**Bulk modulus, transverse speed of sound and shear modulus calculated for crystals of four elements**

For each of 16 crystals of four elements, the following table gives the bulk modulus, transverse speed of sound and shear modulus as calculated with SevenNet-l3i5 in SevenNet.

```
crystal      structure  bulk modulus (GPa)  transverse speed of sound (km/s)  shear modulus (GPa)
ZrHfTiN3          Imm2              250.59                             3.788                126.8
Ni7PdPtRu3        Pmmm              232.30                             2.594                 75.6
ZrHf2NbO8         C2/m              210.06                             3.219                 75.1
ZrTi2NbO8         C222              162.54                             2.693                 31.5
Ba2HfNbO6       P4/mmm              160.34                             3.339                 81.3
Co2NiPtSi8         R3m              156.84                             2.184                 28.9
YAlGa4N6            Cm              153.52                             3.631                 70.0
W3Ge2SnO15          Cm              150.34                             3.111                 65.4
Sr3ZrRuO7         I4mm              133.88                             3.481                 65.2
ZrNb2Pb3O9          Pm              115.20                             2.474                 49.2
Sr4ZrHfO8         P2/m              110.69                             3.090                 55.4
Ba3SrMn4O12      P-3m1              104.13                             3.192                 58.4
Li2NbBiO6           R3               67.44                             1.855                 19.0
ZnCdHgSe3         Imm2               47.49                             1.597                 15.5
MgHg2SeS2         P3m1               45.53                             1.595                 14.8
Rb2Cd8As5P          Pm               28.87                             1.574                 13.5
```

The lowest bulk modulus is found for Rb2Cd8As5P (28.87 GPa), the highest bulk modulus for ZrHfTiN3 (250.59 GPa). In most cases, a higher bulk modulus goes together with a higher shear modulus. An exception is ZrTi2NbO8: its bulk modulus (162.54 GPa) is higher than that of W3Ge2SnO15 (150.34 GPa), yet its shear modulus, 31.5 GPa, is lower than that of W3Ge2SnO15 (65.4 GPa). Co2NiPtSi8 and Ba3SrMn4O12 provide a further exception: with 156.84 GPa, the bulk modulus of Co2NiPtSi8 is higher than the 104.13 GPa of Ba3SrMn4O12, while the shear modulus of Co2NiPtSi8, at 28.9 GPa, is lower than that of Ba3SrMn4O12 (58.4 GPa). Averaged over the 4 entries that contain hafnium, the bulk modulus is 182.92 GPa, whereas the remaining crystals average 116.51 GPa. For ZrTi2NbO8 and Ba2HfNbO6, the bulk modulus is nearly identical (162.54 GPa and 160.34 GPa), whereas the shear modulus differs markedly (31.5 GPa and 81.3 GPa).